Overview of band gaps for crystals of space group P3m1

This page gives calculated band gaps for 6 crystals of space group P3m1. The calculations were done in Quantum ESPRESSO at the LDA level. All geometries were relaxed with PBE+D3(BJ) beforehand. Unlike the other columns, the mean atomic mass needs no calculation beyond the formula.

```
crystal   band gap (eV)  mean atomic mass (u)
ScGaO3            1.658                 32.54
GaInS2            0.713                 62.17
ZrHfSe3S          0.167                 89.78
Re4Se3S5          0.000                 95.17
ReMoSeS3          0.000                 76.22
W2SnS6            0.000                 75.42
```

On the whole, the mean atomic mass and the band gap move in opposite directions: a higher mean atomic mass tends to come with a smaller band gap. The trend breaks for ZrHfSe3S and W2SnS6. ZrHfSe3S has a mean atomic mass of 89.78 u and W2SnS6 one of 75.42 u, yet the band gap is 0.167 eV for ZrHfSe3S and 0.000 eV for W2SnS6, so larger for ZrHfSe3S.

The band gaps from LDA typically fall short of the measured ones.